## Exercise: elastic constant C11, maximum zone-centre phonon frequency without LO shift and volume per atom for a set of crystals of space group I4/mmm

In the table, 10 crystals of space group I4/mmm appear with their elastic constant C11, maximum zone-centre phonon frequency without LO shift and volume per atom. Each value was calculated with GFN1-xTB in tblite.

| crystal | C11 (GPa) | max. phonon at Γ, no LO shift (cm⁻¹) | volume per atom (Å³) |
|---|---|---|---|
| Ag5I4F | 61.6 | 168.9 | 28.067 |
| Ag5Br4F | 66.8 | 250.8 | 24.584 |
| Ag5Cl4F | 74.8 | 265.5 | 21.945 |
| Cu5Cl4F | 90.5 | 286.3 | 16.916 |
| Cu3AuCl4 | 109.4 | 253.2 | 18.161 |
| CdPb4Se5 | 133.8 | 171.1 | 25.942 |
| ZnPb4Se5 | 134.9 | 169.3 | 25.534 |
| Nb7V | 187.4 | 208.8 | 17.655 |
| TaW6 | 442.4 | 214.7 | 16.775 |
| C | 1034.6 | 1352.7 | 5.858 |

The maximum zone-centre phonon frequency without LO shift was highest for C and lowest for Ag5I4F, with values of 1352.7 cm⁻¹ and 168.9 cm⁻¹. Crystals with a larger volume per atom mostly had a lower maximum zone-centre phonon frequency without LO shift, though the tendency was not strict. One exception was Ag5Cl4F. Its volume per atom of 21.945 Å³ was larger than the 16.775 Å³ of TaW6, but its maximum zone-centre phonon frequency without LO shift of 265.5 cm⁻¹ was higher than the 214.7 cm⁻¹ of TaW6. Another departure appeared when Ag5Br4F was compared with Nb7V. Although Ag5Br4F had a larger volume per atom (24.584 Å³ versus 17.655 Å³), the maximum zone-centre phonon frequency without LO shift we obtained for it, 250.8 cm⁻¹, was higher than that of Nb7V, which was 208.8 cm⁻¹.